Density and band gap of crystals that contain oxygen

Here we look at 16 crystals that contain oxygen. The table shows their density and band gap. We calculated these values with PBE, using Quantum ESPRESSO 7.5.

| crystal | density (g/cm³) | band gap (eV) |
|---|---|---|
| MgZn5O6 (Cm) | 5.03 | 1.11 |
| SrTiO3 (P4mm) | 4.98 | 1.90 |
| KNaNbBiO6 (Pmmm) | 5.54 | 0.00 |
| BaCaHf2O6 (P4/mmm) | 7.26 | 3.71 |
| Sc4Zr2TiO12 (R-3) | 4.48 | 3.07 |
| Ca2TiCrO6 (P4/mmm) | 4.08 | 0.00 |
| CdCo2O3 (I-4m2) | 5.84 | 0.00 |
| ZrTiO2 (P-6) | 6.03 | 0.00 |
| AlCo2O4 (spinel) | 4.96 | 0.00 |
| KAg3O2 (P-3m1) | 4.56 | 1.23 |
| Zr2HfSiO8 (Cmm2) | 6.17 | 2.59 |
| AlBiTeO2 (I4mm) | 6.63 | 0.00 |
| ZnBe3O4 (Amm2) | 3.76 | 3.59 |
| Cs2AuPtO6 (Fm-3m) | 8.13 | 0.00 |
| Sr2ZrFeO6 (Fm-3m) | 5.57 | 0.00 |
| Ba6SiGeO10 (I-42m) | 5.69 | 3.20 |

Which crystal has the highest density? The answer is Cs2AuPtO6, with 8.13 g/cm³. The lowest density is found for ZnBe3O4, with 3.76 g/cm³. Next, compare the band gap with the density. In this table, the two show no clear relation.

The method PBE usually underestimates band gaps. That is, its band gaps are usually smaller than measured ones.